Crystals with the rock-salt structure: volume per atom and band gap

For 11 crystals with the rock-salt structure, the volume per atom and band gap given here were calculated with PBE+D3(BJ), using GPAW 26.7.0.

| crystal | volume per atom (Å³) | band gap (eV) |
|---|---|---|
| SrS | 26.868 | 2.5 |
| NaBr | 25.620 | 4.3 |
| MgTe | 25.270 | 0.5 |
| CaS | 22.426 | 2.3 |
| InS | 22.013 | 0.0 |
| KH | 21.603 | 3.5 |
| InP | 20.357 | 0.0 |
| ScSe | 19.586 | 0.0 |
| GaAs | 18.885 | 0.0 |
| CuSe | 16.304 | 0.0 |
| CdO | 13.149 | 0.0 |

In general, a larger band gap goes together with a larger volume per atom in this set, although the relation is not strict. The tendency does not hold for KH and MgTe. With a band gap of 3.5 eV, KH exceeds MgTe (0.5 eV) in this respect, but its volume per atom of 21.603 Å³ is smaller than that of MgTe, which is 25.270 Å³. The volume per atom ranges from 13.149 Å³ for CdO to 26.868 Å³ for SrS.

Band gaps calculated with PBE+D3(BJ) are usually smaller than measured ones.